## Table: maximum instantaneous d-shell moments of crystals of space group Cmmm that contain nickel

For 7 crystals of space group Cmmm that contain nickel, the maximum instantaneous d-shell moments were calculated with PBEsol+DMFT in w2dynamics. The results are given below. All structures had previously been relaxed with PBEsol. The DMFT results are for the paramagnetic state at 600 K. The column for mean atomic mass is derived from the formula of each crystal and involves no calculation.

| crystal | max. instantaneous moment of a d shell (μB) | mean atomic mass (u) |
|---|---|---|
| MnNi7 | 3.58 | 58.2 |
| MnNi5 | 3.57 | 58.1 |
| Al3FeNi4 | 2.59 | 46.4 |
| CrNi5 | 2.58 | 57.6 |
| Cr5Ni | 2.08 | 53.1 |
| Al3Fe4Ni | 1.82 | 45.4 |
| Al3Ni5 | 0.99 | 46.8 |

The largest and smallest values of maximum instantaneous d-shell moment are found for MnNi7 (3.58 μB) and Al3Ni5 (0.99 μB) respectively. In general, a higher mean atomic mass goes with a larger maximum instantaneous d-shell moment in this table. One exception is Cr5Ni compared with Al3FeNi4. Its mean atomic mass of 53.1 u exceeds the 46.4 u of Al3FeNi4, while its maximum instantaneous d-shell moment of 2.08 μB is smaller than the 2.59 μB of Al3FeNi4. With mean atomic mass values of 46.4 u and 46.8 u, Al3FeNi4 and Al3Ni5 are close in mean atomic mass. Their maximum instantaneous d-shell moment values, 2.59 μB and 0.99 μB, are not.